# The minimum direct gaps of crystals of space group Fm-3m that contain chlorine from calculation

Gathered in the table are 8 crystals of space group Fm-3m that contain chlorine, together with their minimum direct gaps as calculated with VASP 6.6.1 using HSE06. Before these calculations, all structures were relaxed using r2SCAN. The column of mean atomic masses derives from the formulas and not from the calculations.

| crystal | mean atomic mass (u) | minimum direct gap (eV) |
|---|---|---|
| TiSnCl6 | 47.4 | 2.53 |
| Rb2TiCl6 | 47.9 | 3.54 |
| K2PtCl6 | 54.0 | 3.16 |
| Cs2LiYCl6 | 57.4 | 6.38 |
| K2AuSbCl6 | 61.0 | 2.27 |
| Rb2PtCl6 | 64.3 | 3.26 |
| Rb2PbCl6 | 65.6 | 2.40 |
| Tl2SnCl6 | 82.2 | 3.76 |

K2AuSbCl6 has the smallest minimum direct gap in the table, 2.27 eV, whereas that of Cs2LiYCl6, 6.38 eV, is the largest. The mean atomic masses do not follow the minimum direct gaps in any recognisable way across these crystals.